The table below lists the surface energy and density of states near the Fermi level of 8 films that contain cobalt, all of which were calculated with LDA in Quantum ESPRESSO.

```
crystal          crystal structure    film  surface energy (J/m²)  DOS within 0.2 eV of the Fermi level (states/eV per atom)
Al3Co(111)              Cu3Au type  10.8 Å                   0.99                                                        0.5
Co2NiSi6(11-20)              P-3m1   7.5 Å                   1.97                                                        0.5
CoNiSi2(010)                Pmn2_1  15.4 Å                   3.11                                                        0.5
Sc3CoC4(100)                  Immm   6.8 Å                   2.53                                                        0.7
CoAuPb4(100)                  I422  10.3 Å                   0.48                                                        0.8
CoNi2O3(001)                  Immm   8.9 Å                   0.76                                                        0.9
ScCoTeSe(11-20)               P3m1   5.5 Å                   1.05                                                        0.9
TiFeCoRe(110)                 P4mm   4.2 Å                   2.65                                                        1.2
```

The density of states near the Fermi level and the surface energy do not appear to be connected in any clear way for these crystals.